Table of volume per atom and density for crystals that contain platinum

The volume per atom and density of 10 crystals that contain platinum are tabulated below. I obtained them from calculations with PBE, carried out in VASP. The mean atomic mass in the table is not a calculated result. It follows directly from the chemical formula. Measured volumes are usually slightly smaller than those from PBE, so measured densities are usually slightly higher.

```json
[
  {"crystal": "CuPt2 (fluorite)", "volume per atom (Å³)": 16.3, "mean atomic mass (u)": 151.24, "density (g/cm³)": 15.44},
  {"crystal": "Ga2PtS4 (P6/mmm)", "volume per atom (Å³)": 19.1, "mean atomic mass (u)": 66.11, "density (g/cm³)": 5.74},
  {"crystal": "Ti3PtGe (Pm-3m)", "volume per atom (Å³)": 21.8, "mean atomic mass (u)": 82.26, "density (g/cm³)": 6.27},
  {"crystal": "GaPt2F (P6/mmm)", "volume per atom (Å³)": 15.5, "mean atomic mass (u)": 119.72, "density (g/cm³)": 12.81},
  {"crystal": "Pt2B2Cl (I4/mmm)", "volume per atom (Å³)": 14.4, "mean atomic mass (u)": 89.45, "density (g/cm³)": 10.28},
  {"crystal": "GaPtSe3 (cubic perovskite)", "volume per atom (Å³)": 25.5, "mean atomic mass (u)": 100.34, "density (g/cm³)": 6.54},
  {"crystal": "PdPtSe4 (P-3m1)", "volume per atom (Å³)": 21.2, "mean atomic mass (u)": 102.90, "density (g/cm³)": 8.06},
  {"crystal": "Al2Pt (P31m)", "volume per atom (Å³)": 15.3, "mean atomic mass (u)": 83.01, "density (g/cm³)": 8.99},
  {"crystal": "PtBi (NiAs type)", "volume per atom (Å³)": 23.6, "mean atomic mass (u)": 202.03, "density (g/cm³)": 14.21},
  {"crystal": "Pt2Ir (antifluorite)", "volume per atom (Å³)": 18.3, "mean atomic mass (u)": 194.13, "density (g/cm³)": 17.60}
]
```

Sorting the table by mean atomic mass puts most crystals in a similar order by density, so a higher mean atomic mass usually means a higher density. One exception is GaPtSe3: its mean atomic mass is higher than that of Al2Pt (100.34 u against 83.01 u), yet its density is lower (6.54 g/cm³ against 8.99 g/cm³). The atoms of GaPtSe3 are heavier than those of Al2Pt, yet GaPtSe3 is less dense. Each atom takes up more room (25.5 Å³ against 15.3 Å³), and that explains it. I find the highest density for Pt2Ir, 17.60 g/cm³, and the lowest density for Ga2PtS4, 5.74 g/cm³.